Table of surface energy, work function, mean nearest-neighbour distance and density of states near the Fermi level for films with (010) faces that contain antimony

This table collects the surface energy, work function, mean nearest-neighbour distance and density of states near the Fermi level of 9 films with (010) faces that contain antimony. The values come from PBE calculations carried out in VASP.

```json
[
  {"crystal": "GaAlSb2(010)", "crystal structure": "Cm", "film": "5.6 Å", "surface energy (J/m²)": 0.2, "work function (eV)": 4.4, "mean nearest-neighbour distance (Å)": 2.87, "DOS within 0.2 eV of the Fermi level (states/eV per atom)": 0.4},
  {"crystal": "PdBiSb(010)", "crystal structure": "P-1", "film": "10.9 Å", "surface energy (J/m²)": 0.4, "work function (eV)": 4.3, "mean nearest-neighbour distance (Å)": 2.77, "DOS within 0.2 eV of the Fermi level (states/eV per atom)": 0.5},
  {"crystal": "NiSb2(010)", "crystal structure": "Pnnm", "film": "12.8 Å", "surface energy (J/m²)": 0.8, "work function (eV)": 4.5, "mean nearest-neighbour distance (Å)": 2.53, "DOS within 0.2 eV of the Fermi level (states/eV per atom)": 0.6},
  {"crystal": "CrSb2(010)", "crystal structure": "Pnnm", "film": "10.3 Å", "surface energy (J/m²)": 0.8, "work function (eV)": 4.7, "mean nearest-neighbour distance (Å)": 2.74, "DOS within 0.2 eV of the Fermi level (states/eV per atom)": 0.6},
  {"crystal": "BaSb2(010)", "crystal structure": "C2/m", "film": "10.3 Å", "surface energy (J/m²)": 0.4, "work function (eV)": 3.3, "mean nearest-neighbour distance (Å)": 3.09, "DOS within 0.2 eV of the Fermi level (states/eV per atom)": 0.6},
  {"crystal": "InSb(010)", "crystal structure": "Pmmn", "film": "9.1 Å", "surface energy (J/m²)": 0.3, "work function (eV)": 4.4, "mean nearest-neighbour distance (Å)": 3.05, "DOS within 0.2 eV of the Fermi level (states/eV per atom)": 0.7},
  {"crystal": "FeSb2(010)", "crystal structure": "Pnnm", "film": "9.8 Å", "surface energy (J/m²)": 0.9, "work function (eV)": 4.7, "mean nearest-neighbour distance (Å)": 2.56, "DOS within 0.2 eV of the Fermi level (states/eV per atom)": 0.8},
  {"crystal": "Ba2AlSb(010)", "crystal structure": "Amm2", "film": "10.5 Å", "surface energy (J/m²)": 0.6, "work function (eV)": 2.8, "mean nearest-neighbour distance (Å)": 3.16, "DOS within 0.2 eV of the Fermi level (states/eV per atom)": 0.9},
  {"crystal": "SrZrGaSb(010)", "crystal structure": "Amm2", "film": "6.3 Å", "surface energy (J/m²)": 0.9, "work function (eV)": 3.3, "mean nearest-neighbour distance (Å)": 2.81, "DOS within 0.2 eV of the Fermi level (states/eV per atom)": 1.2}
]
```

Crystals with a larger work function tend to have a smaller mean nearest-neighbour distance. Compare InSb(010) and SrZrGaSb(010). The work function is larger for InSb(010) (4.4 eV) than for SrZrGaSb(010) (3.3 eV), while the mean nearest-neighbour distance is larger for InSb(010) (3.05 Å) than for SrZrGaSb(010) (2.81 Å).